Calculated volume per atom, density and formation energy of crystals of space group Pmm2 that contain silicon

In the following table I have gathered the volume per atom, density and formation energy of 12 crystals of space group Pmm2 that contain silicon, which were obtained from PBE calculations carried out in the unnamed code. Unlike the other columns, the mean atomic mass was not calculated but taken from the formula of each crystal.

\begin{tabular}{lrrrr}
\hline
crystal & volume per atom (Å³) & density (g/cm³) & mean atomic mass (u) & formation energy (eV/atom) \\
\hline
Hf5Ta3Si8 & 17.18 & 10.026 & 104 & -0.3592 \\
Hf2TiTaSi4 & 16.51 & 8.779 & 87 & -0.3951 \\
Ta3Mo5Si8 & 15.35 & 8.434 & 78 & -0.2621 \\
PtIr2RuSi8 & 15.68 & 7.992 & 75 & -0.4400 \\
Hf2TiMoSi4 & 16.35 & 7.782 & 77 & -0.3640 \\
HfTi4Ta3Si8 & 15.68 & 7.528 & 71 & -0.3994 \\
Zr5Ta3Si8 & 17.51 & 7.253 & 76 & -0.4190 \\
Co2PtRuSi8 & 14.25 & 6.203 & 53 & -0.4123 \\
HfTi2VSi4 & 15.34 & 5.919 & 55 & -0.4353 \\
Co2PdRuSi8 & 14.21 & 5.356 & 46 & -0.3609 \\
Co2NiRuSi8 & 13.51 & 5.144 & 42 & -0.4048 \\
TiCo2RuSi8 & 14.25 & 4.772 & 41 & -0.3520 \\
\hline
\end{tabular}

Crystals with a higher mean atomic mass tend to have a higher density as well, although this is a general tendency and not a strict rule. An example that breaks the trend is Hf2TiMoSi4, whose mean atomic mass of 77 u is higher than the 75 u of PtIr2RuSi8, but whose density of 7.782 g/cm³ is lower than the 7.992 g/cm³ of PtIr2RuSi8. Since density is simply the mean atomic mass divided by the volume per atom, it follows directly from these two quantities. For a mass in u and a volume in Å³, the conversion to g/cm³ requires a factor of 1.6605.